Gathered in the table are 10 crystals that contain chlorine, together with their band gaps as calculated with VASP using LAK. The crystal structures used here had previously been relaxed with PBEsol. Only the mean atomic mass is independent of the calculations, being determined by the formula alone.

```
crystal              mean atomic mass (u)  band gap (eV)
Ca3NCl3 (Pm-3m)                        34            1.8
K3GaCl6 (Fm-3m)                        40            4.5
Cs2LiSbCl6 (P4/mmm)                    61            0.8
CuAgCl2 (R-3m)                         61            0.9
NaAgCl2 (R-3m)                         50            3.4
Cs2LiSbCl6 (Fm-3m)                     61            3.5
Cs4P3Cl3 (Cm)                          73            0.8
AgAuCl2 (R-3m)                         94            0.5
AgBi2S3Cl (P2_1/m)                     94            1.1
LiCl (rock salt)                       21            7.8
```

The data suggest that the band gap is generally smaller in crystals whose mean atomic mass is higher. One departure from the trend concerns AgBi2S3Cl and Cs2LiSbCl6 (P4/mmm). Although the mean atomic mass of AgBi2S3Cl is higher, at 94 u compared with 61 u, its band gap is larger, 1.1 eV against 0.8 eV. For the 3 crystals that contain lithium, the mean band gap comes to 4.0 eV, and for the remaining crystals to 1.9 eV.

These calculations leave open whether each of the crystals can be made, and several of them have so far existed only on paper.